This report covers 11 point defects in crystals that contain chlorine. Their change in volume per atom and gap between filled and empty levels were obtained from rVV10 calculations carried out in the unnamed code and are given in the following table.

```
crystal      crystal structure                                                             defect  change in volume (%)  gap between filled and empty levels (eV)
Hg3Bi2S2Cl8               C2/m                                                           16.7% Pb                 -0.11                                      0.04
Sn2AsPCl2                   Pm                                                            12.5% S                  0.26                                      0.00
MnCl2                     R-3m                                         Se-doped, cell of 36 atoms                 -0.13                                      0.04
BeCl2                     Ibam                                         Br-doped, cell of 30 atoms                  1.36                                      5.87
CrCl3                      R-3                                         Mn-doped, cell of 32 atoms                 -0.51                                      0.00
VClO                      Pmmn                    25% Se, +1.5% biaxial strain in the (001) plane                  1.93                                      0.00
ZrI2Cl2                   P2/c                                         Se-doped, cell of 30 atoms                 -0.25                                      0.20
InCl                      Cmcm                                                             25% Cd                 -6.37                                      0.00
MgCl2                CdI2 type  S-doped, +1% biaxial strain in the (0001) plane, cell of 54 atoms                 -0.28                                      0.80
PaCl5                     C2/c                                                           16.7% Hf                 -1.92                                      0.16
MoCl3                     C2/m                                         Se-doped, cell of 32 atoms                  0.72                                      0.45
```

The values of change in volume per atom and gap between filled and empty levels do not appear to be related in any systematic way here.